## Mean nearest-neighbour distance and density of states near the Fermi level for a set of single layers that contain tellurium

For 8 single layers that contain tellurium, the mean nearest-neighbour distance and density of states near the Fermi level were calculated with PW91 using VASP 6.6.1, and the results are collected in the table below.

```
crystal	mean nearest-neighbour distance (Å)	DOS within 0.2 eV of the Fermi level (states/eV per atom)
InGeSbTe4	2.9567	0.4
HfTe2	2.8997	0.2
NbTe2	2.8162	0.8
TiTe2	2.7821	0.5
SnTeS	2.7550	0.4
ReTe2	2.7109	0.7
CrTe2	2.7004	0.7
WTeSe	2.6377	0.3
```

For the crystals considered here, the density of states near the Fermi level and the mean nearest-neighbour distance vary largely independently of each other. The density of states near the Fermi level ranges from 0.2 states/eV per atom for HfTe2 to 0.8 states/eV per atom for NbTe2.